The table below lists the minimum direct gaps of 7 crystals of space group I4/mmm, which I calculated with HSE06+D3(BJ) in VASP 6.6.1. Structure relaxation was done earlier, with PBEsol. Mean atomic mass is taken from the formula and is not an output of the runs.

```json
[
  {"crystal": "RbCuO", "minimum direct gap (eV)": 2.84, "mean atomic mass (u)": 55.00},
  {"crystal": "KCuO", "minimum direct gap (eV)": 3.00, "mean atomic mass (u)": 39.55},
  {"crystal": "LiCuO", "minimum direct gap (eV)": 2.90, "mean atomic mass (u)": 28.83},
  {"crystal": "NaCuO", "minimum direct gap (eV)": 2.84, "mean atomic mass (u)": 34.18},
  {"crystal": "Bi2SO2", "minimum direct gap (eV)": 2.33, "mean atomic mass (u)": 96.40},
  {"crystal": "Cs3Rb2I3Br2", "minimum direct gap (eV)": 4.81, "mean atomic mass (u)": 111.02},
  {"crystal": "Bi2SeO2", "minimum direct gap (eV)": 2.24, "mean atomic mass (u)": 105.79}
]
```

I get the largest minimum direct gap for Cs3Rb2I3Br2, at 4.81 eV, and the smallest minimum direct gap for Bi2SeO2, at 2.24 eV. In this set, knowing the mean atomic mass of a crystal tells me little about its minimum direct gap.